The band gap and formation energy in the following table were computed in VASP with LAK, for 13 crystals that contain oxygen.

| crystal | structure | band gap (eV) | formation energy (eV/atom) |
|---|---|---|---|
| ZrO2 | P4_2/nmc | 4.7 | -3.803 |
| BaCaZr2O6 | P4/mmm | 3.9 | -3.559 |
| Mg3ZnSi2Ge2O12 | P1 | 3.9 | -2.609 |
| NaLaZr2O6 | P4/mmm | 3.8 | -3.513 |
| Ca2ZrO4 | I4/mmm | 3.8 | -3.372 |
| ScAl2InO6 | P-3m1 | 3.8 | -3.131 |
| Ca2TiSnO6 | Fm-3m | 3.7 | -2.918 |
| HfSnO4 | I4_1/amd | 3.3 | -2.718 |
| BaTi2PbO6 | P4/mmm | 2.3 | -3.050 |
| Zr2SiGeO8 | C2/m | 2.0 | -2.918 |
| In2O3 | R3m | 1.2 | -1.928 |
| W2SiGeO8 | C2/m | 0.0 | -2.136 |
| PbO2 | rutile | 0.0 | -1.024 |

As a rule, a larger band gap goes with a lower formation energy in this table, with some exceptions. Mg3ZnSi2Ge2O12 and BaTi2PbO6 go against this. The band gap of Mg3ZnSi2Ge2O12 is larger (3.9 eV against 2.3 eV), but its formation energy is higher than that of BaTi2PbO6 (-2.609 eV/atom against -3.050 eV/atom). The lowest formation energy belongs to ZrO2, at -3.803 eV/atom. The highest belongs to PbO2, at -1.024 eV/atom.